## Crystals of space group Cc: calculated band gap, effective electron mass and effective hole mass

We compute the band gap, effective electron mass and effective hole mass of 6 crystals of space group Cc with LDA, using GPAW, and collect the results in the table below. All calculations use structures that we first relax with PBEsol. The mean atomic mass does not come from the calculations but follows directly from the formula.

\begin{tabular}{lrrrr}
\hline
crystal & band gap (eV) & mean atomic mass (u) & electron mass (mₑ) & hole mass (mₑ) \\
\hline
Ga2CdO4 & 1.0 & 45 & 0.2 & 0.875 \\
Ge2SnC3 & 1.4 & 50 & 0.3 & 0.319 \\
Si3Ge3N8 & 3.4 & 30 & 0.4 & 1.417 \\
BaGa2O4 & 3.0 & 49 & 0.4 & 1.427 \\
SrGa2O4 & 2.9 & 42 & 0.3 & 1.374 \\
RbZnH2I3O & 2.7 & 69 & 0.3 & 0.865 \\
\hline
\end{tabular}

The effective hole mass and the band gap follow a common trend: where the effective hole mass is larger, the band gap is usually larger too. Ga2CdO4 and Ge2SnC3 illustrate a departure: the effective hole mass is 0.875 mₑ for Ga2CdO4 and 0.319 mₑ for Ge2SnC3, but the band gap of Ga2CdO4 (1.0 eV) is smaller than that of Ge2SnC3 (1.4 eV). The largest effective hole mass belongs to BaGa2O4 (1.427 mₑ) and the smallest effective hole mass to Ge2SnC3 (0.319 mₑ).